The Poisson's ratio, mean nearest-neighbour distance, bulk modulus and transverse speed of sound of 6 crystals of space group P2/m were determined by PBEsol calculations in VASP 6.6.1 and are presented below.

| crystal | Poisson's ratio | mean nearest-neighbour distance (Å) | bulk modulus (GPa) | transverse speed of sound (km/s) |
|---|---|---|---|---|
| TaNbMo2 | 0.35 | 2.741 | 238.06 | 2.604 |
| TaWMo2 | 0.31 | 2.732 | 275.41 | 2.913 |
| Na4MgCdCl8 | 0.31 | 2.617 | 28.45 | 2.151 |
| LuScIn2N4 | 0.27 | 2.291 | 188.61 | 3.498 |
| LuSc2InN4 | 0.22 | 2.261 | 195.91 | 4.200 |
| Y2ScGaN4 | 0.26 | 2.248 | 178.32 | 4.131 |

With some exceptions, the crystals with a larger mean nearest-neighbour distance also show a higher Poisson's ratio. A counterexample is given by LuSc2InN4 and Y2ScGaN4. With a mean nearest-neighbour distance of 2.261 Å, LuSc2InN4 exceeds Y2ScGaN4 (2.248 Å) in this respect, but its Poisson's ratio, 0.22, is lower than the 0.26 found for Y2ScGaN4. Of all entries, TaNbMo2 shows the largest mean nearest-neighbour distance, 2.741 Å, whereas the mean nearest-neighbour distance of Y2ScGaN4, 2.248 Å, is the smallest.